Summary of band gap, effective electron mass and mean nearest-neighbour distance for crystals of space group Cm

Below are the band gap, effective electron mass and mean nearest-neighbour distance of 11 crystals of space group Cm, as calculated using r2SCAN in VASP.

| crystal | band gap (eV) | electron mass (mₑ) | mean nearest-neighbour distance (Å) |
|---|---|---|---|
| Ti2TaVO8 | 0.6 | 2.21 | 1.88 |
| ZnCd5Se5S | 1.1 | 0.11 | 2.55 |
| MgZn2Te2Se | 1.5 | 0.17 | 2.57 |
| Zn5Te3Se2 | 1.6 | 0.12 | 2.53 |
| YScIn4N6 | 1.7 | 0.34 | 2.14 |
| ScInC3N6 | 1.8 | 1.20 | 1.39 |
| Y2AlGa3N6 | 2.1 | 0.30 | 1.98 |
| VZnAsO6 | 2.4 | 2.49 | 1.73 |
| MgZnSi2O6 | 2.5 | 0.39 | 1.73 |
| Mg3CdS4 | 3.2 | 0.26 | 2.46 |
| Mg3ScAl3In2O12 | 3.8 | 0.38 | 1.93 |

Broadly, effective electron mass and mean nearest-neighbour distance move in opposite directions: where the effective electron mass is larger, the mean nearest-neighbour distance is usually smaller. Ti2TaVO8 and MgZnSi2O6 are an exception: the effective electron mass of Ti2TaVO8 is larger (2.21 mₑ against 0.39 mₑ), but its mean nearest-neighbour distance of 1.88 Å is larger than that of MgZnSi2O6 (1.73 Å).